### Crystals of space group P4/mmm compared by density of states near the Fermi level and formation energy

The table below lists the density of states near the Fermi level and formation energy of 13 crystals of space group P4/mmm, calculated with LDA in VASP. Unlike the other columns, the mean atomic mass is taken from the formula rather than calculated.

```
crystal,DOS within 0.2 eV of the Fermi level (states/eV per atom),mean atomic mass (u),formation energy (eV/atom)
TaRhRu2,0.928,122,-0.33
Ta3Co2Cu,0.942,121,-0.07
TaWC2,0.389,97,-0.23
Pd4SiGe,0.295,88,-0.57
Sc2HfFe,1.025,81,-0.07
RuSnPb2O6,0.420,73,-1.47
TiTaSi2,0.651,71,-0.37
NiCu3,0.522,62,0.01
Ba2TiRuO6,0.402,52,-2.88
CoNiP2,0.636,45,-0.18
Sr2CrMoO6,0.410,42,-2.87
Sr2VMoO6,0.350,42,-3.05
TiAl2BiO6,0.352,41,-2.54
```

Density of states near the Fermi level and formation energy tend to rise together here, with some exceptions. Compare Ba2TiRuO6 with Pd4SiGe. The density of states near the Fermi level of Ba2TiRuO6 is higher (0.402 states/eV per atom against 0.295 states/eV per atom), yet its formation energy (-2.88 eV/atom) is lower than that of Pd4SiGe (-0.57 eV/atom). Density of states near the Fermi level ranges from 0.295 states/eV per atom for Pd4SiGe up to 1.025 states/eV per atom for Sc2HfFe.

Some of these crystals exist only on paper, and calculations like these do not tell which ones can be made.